Below, 11 films that contain indium are listed together with their ionisation energy, electron affinity and minimum direct gap. All values were obtained from calculations with HSE06 in VASP. Relaxation of the crystal structures had been carried out with r2SCAN before these calculations.

\begin{tabular}{lrrrrr}
\hline
crystal & crystal structure & film & ionisation energy (eV) & electron affinity (eV) & minimum direct gap (eV) \\
\hline
Al4InSb4P(100) & I-4 & 9.6 Å & 5.2 & 4.308 & 1.01 \\
In3Sb2As(010) & Imm2 & 20.3 Å & 4.9 & 4.215 & 0.71 \\
In2AgAsSe2(100) & I-4m2 & 4.3 Å & 5.1 & 3.984 & 1.13 \\
AlIn2SbP2(010) & Imm2 & 10.7 Å & 5.0 & 3.950 & 1.30 \\
InSb(110) & zinc blende & 11.5 Å & 4.9 & 3.706 & 1.19 \\
InCuSe2(110) & I-42d & 4.1 Å & 5.9 & 3.682 & 2.26 \\
AlIn2Sb3(100) & I-4m2 & 4.5 Å & 5.3 & 3.547 & 1.72 \\
Al3InN4(010) & Cm & 8.0 Å & 6.1 & 3.381 & 2.73 \\
Sc2AlIn3N6(010) & C2/m & 14.4 Å & 4.3 & 3.087 & 1.24 \\
Sc4InN5(010) & Immm & 4.5 Å & 4.4 & 2.197 & 2.19 \\
Sc3InN4(100) & I4/mmm & 4.5 Å & 4.5 & 2.192 & 2.27 \\
\hline
\end{tabular}

A general tendency is observed for the electron affinity to fall as the minimum direct gap rises. The tendency is not followed by InCuSe2(110) and Sc2AlIn3N6(010). Although the minimum direct gap of InCuSe2(110) is larger (2.26 eV against 1.24 eV), its electron affinity is larger than that of Sc2AlIn3N6(010) (3.682 eV against 3.087 eV). InCuSe2(110) and Sc3InN4(100) are nearly alike in minimum direct gap (2.26 eV and 2.27 eV) yet differ clearly in electron affinity (3.682 eV and 2.192 eV).